For each of 12 crystals of space group P3m1 that contain carbon, the lattice parameter a and elastic constant C12 were calculated with r2SCAN using the unnamed plane-wave code and are given in the table below.

```
crystal     a (Å)  C12 (GPa)
TiNb2SiC4  3.3349     127.03
ZrSiC2     3.3342      95.31
TiWSiC3    3.1772     141.17
TiCrSiC3   3.1665     131.03
ZrWC       3.1363     153.47
TaNbC      3.1220     160.88
MoSiC2     3.1153     152.34
HfWC       3.1112     163.90
Si7GeC8    3.0964     107.74
Ta2NbVC2   3.0705     152.69
Hf2WCN2    3.0151     170.82
TiWC       2.9974     173.65
```

The elastic constant C12 ranges from 95.31 GPa for ZrSiC2 to 173.65 GPa for TiWC. Most crystals with a higher elastic constant C12 show a smaller lattice parameter a. ZrWC departs from the tendency relative to Si7GeC8: a higher elastic constant C12 (153.47 GPa against 107.74 GPa) with a larger lattice parameter a (3.1363 Å against 3.0964 Å). TaNbC also runs against the tendency. Its elastic constant C12 is higher than that of Ta2NbVC2 (160.88 GPa against 152.69 GPa), yet its lattice parameter a is larger than that of Ta2NbVC2 (3.1220 Å against 3.0705 Å). For TiWC 173.65 GPa, ZrWC 153.47 GPa, HfWC 163.90 GPa, where one element moves down its group, the elastic constant C12 rises at some steps and falls at others.

These calculations do not show whether all of these crystals can be made. Some exist only on paper.